## Density of states near the Fermi level and volume per atom for a set of crystals that contain niobium

The values in the table below are the density of states near the Fermi level and volume per atom of 9 crystals that contain niobium, calculated with PBE+D3(BJ) using the unnamed code.

```
crystal           DOS within 0.2 eV of the Fermi level (states/eV per atom)  volume per atom (Å³)
NbO2 (P6_3/mmc)                                                       0.774                12.341
NbO2 (CdI2 type)                                                      0.934                12.581
LiNbNCl (P-6m2)                                                       0.549                12.677
NbPCl (P-6m2)                                                         0.485                17.993
NbW2Se3S3 (Cm)                                                        0.352                18.854
NbSnS4 (P2/m)                                                         0.442                21.119
NbSbS4 (P2/m)                                                         0.197                21.409
NbSnSe2S2 (Pm)                                                        0.403                23.024
NbSnTe4 (P2/m)                                                        0.467                28.908
```

The density of states near the Fermi level tends to move opposite to the volume per atom, in the sense that crystals whose volume per atom is larger mostly have a lower density of states near the Fermi level. An example that does not follow the pattern is NbSnTe4, whose volume per atom of 28.908 Å³ exceeds the 18.854 Å³ of NbW2Se3S3, while the density of states near the Fermi level of NbSnTe4 (0.467 states/eV per atom) is higher than that of NbW2Se3S3 (0.352 states/eV per atom).